We calculated the minimum optical phonon frequency, maximum zone-centre phonon frequency without LO shift and Young's modulus of 17 crystals of three elements with SCAN, using VASP. The table shows the results.

| crystal | min. optical phonon at Γ (cm⁻¹) | max. phonon at Γ, no LO shift (cm⁻¹) | Young's modulus (GPa) |
|---|---|---|---|
| TiSiO4 (Cmmm) | −120 | 877.7 | 380.56 |
| MgTiO3 (cubic perovskite) | −251 | 652.6 | 257.72 |
| YRuBi (half-Heusler) | 108 | 151.3 | 99.52 |
| ZrPtGe (half-Heusler) | 197 | 232.3 | 205.78 |
| Ba3SeS2 (P-6m2) | 62 | 234.3 | 56.87 |
| Al4Sb3As (I-42m) | 75 | 356.4 | 87.97 |
| SrZrO3 (cubic perovskite) | −71 | 584.6 | 246.04 |
| Al2SbAs (P-4m2) | 88 | 369.0 | 94.56 |
| YAlO3 (R32) | 129 | 721.4 | 219.97 |
| Al4SbAs3 (P-43m) | 92 | 395.5 | 103.75 |
| NaLi2As (Heusler) | 165 | 334.7 | 64.45 |
| BaTiS3 (R3m) | 89 | 326.6 | 88.70 |
| Al3SbAs2 (P3m1) | 54 | 382.0 | 99.77 |
| Al4As3P (P-43m) | 106 | 399.9 | 114.86 |
| GaB3P4 (P-43m) | 215 | 722.5 | 273.97 |
| Pb2SeS (P4/mmm) | −54 | 88.0 | 79.25 |
| YAlN2 (P4/mmm) | −346 | 628.4 | 337.32 |

Among these crystals, the Young's modulus is highest for TiSiO4 (380.56 GPa) and lowest for Ba3SeS2 (56.87 GPa). As a tendency, the Young's modulus increases with the maximum zone-centre phonon frequency without LO shift, so crystals with a higher maximum zone-centre phonon frequency without LO shift mostly show a higher Young's modulus. The tendency does not hold for Al2SbAs and ZrPtGe. Although the maximum zone-centre phonon frequency without LO shift of Al2SbAs is higher (369.0 cm⁻¹ against 232.3 cm⁻¹), its Young's modulus is lower (94.56 GPa against 205.78 GPa). Likewise, NaLi2As has a higher maximum zone-centre phonon frequency without LO shift than YRuBi (334.7 cm⁻¹ and 151.3 cm⁻¹), while its Young's modulus is lower, with 64.45 GPa compared with 99.52 GPa. A similar maximum zone-centre phonon frequency without LO shift does not mean a similar Young's modulus here: ZrPtGe and Ba3SeS2 have 232.3 cm⁻¹ and 234.3 cm⁻¹, but 205.78 GPa and 56.87 GPa. Grouping the crystals shows that the 4 which contain oxygen reach a mean Young's modulus of 276.07 GPa, against 131.29 GPa for the others. The phonon frequencies are listed in the table, where imaginary frequencies are written as negative numbers. Any such value means the structure is not stable in this form.